Values of energy above the bulk and mean nearest-neighbour distance are given for 6 sheets that contain hafnium. All were calculated with SevenNet-l3i5+D3(BJ) in SevenNet 0.13.0.

| crystal | form | energy above the bulk (J/m²) | mean nearest-neighbour distance (Å) |
|---|---|---|---|
| HfSeS | 2 layers | 0.43 | 2.5924 |
| HfSn3Se8 | 2 layers | 0.35 | 2.7006 |
| HfSe2 | 5 layers | 0.45 | 2.6702 |
| ZrHf2Se6 | 3 layers | 0.45 | 2.6738 |
| Zr2Hf3S10 | single layer | 0.38 | 2.5466 |
| Hf2TiS6 | single layer | 0.44 | 2.4781 |

No clear relation between energy above the bulk and mean nearest-neighbour distance is seen in this table.